# Crystals of space group P6_3/mmc that contain aluminium: maximum zone-centre phonon frequency without LO shift, minimum optical phonon frequency and mean nearest-neighbour distance

This table contains calculated values of the maximum zone-centre phonon frequency without LO shift, minimum optical phonon frequency and mean nearest-neighbour distance for 10 crystals of space group P6_3/mmc that contain aluminium. The calculations were made with SevenNet-l3i5 in SevenNet. Unlike the other values, the mean atomic mass is obtained from the formula alone.

| crystal | mean atomic mass (u) | max. phonon at Γ, no LO shift (cm⁻¹) | min. optical phonon at Γ (cm⁻¹) | mean nearest-neighbour distance (Å) |
|---|---|---|---|---|
| Ti3AlN2 | 33.1 | 570.5 | 61.5 | 2.212 |
| Zn2AlInO5 | 39.2 | 646.5 | 38.4 | 1.973 |
| Ti3Al | 42.6 | 304.1 | 122.8 | 2.825 |
| ScAlSe3 | 61.8 | 339.3 | -110.9 | 2.573 |
| AlAuO2 | 64.0 | 649.1 | 53.8 | 1.992 |
| AlCuO2 | 30.6 | 781.8 | 71.1 | 1.892 |
| Ta2Al3Pt | 106.3 | 567.1 | 61.8 | 2.621 |
| Ta3Al3C5 | 62.2 | 864.0 | -141.1 | 2.090 |
| AlAgO2 | 41.7 | 681.2 | 46.7 | 1.988 |
| AlInSe3 | 75.7 | 326.8 | -65.1 | 2.587 |

A maximum zone-centre phonon frequency without LO shift of 864.0 cm⁻¹ is calculated for Ta3Al3C5, the highest value in the table. The lowest, 304.1 cm⁻¹, belongs to Ti3Al. The mean nearest-neighbour distance mostly decreases as the maximum zone-centre phonon frequency without LO shift increases. Ta3Al3C5 does not follow this tendency. Compared with Zn2AlInO5, it has the higher maximum zone-centre phonon frequency without LO shift (864.0 cm⁻¹ against 646.5 cm⁻¹), but the larger mean nearest-neighbour distance (2.090 Å against 1.973 Å). Along AlCuO2 781.8 cm⁻¹, AlAgO2 681.2 cm⁻¹, AlAuO2 649.1 cm⁻¹, where only one element changes down a group, the maximum zone-centre phonon frequency without LO shift decreases at every step. A mean maximum zone-centre phonon frequency without LO shift of 689.6 cm⁻¹ is found for the 4 crystals that contain oxygen, compared with 495.3 cm⁻¹ for the rest. Negative entries among the phonon frequencies stand for imaginary modes, which show that the structure is unstable in this form.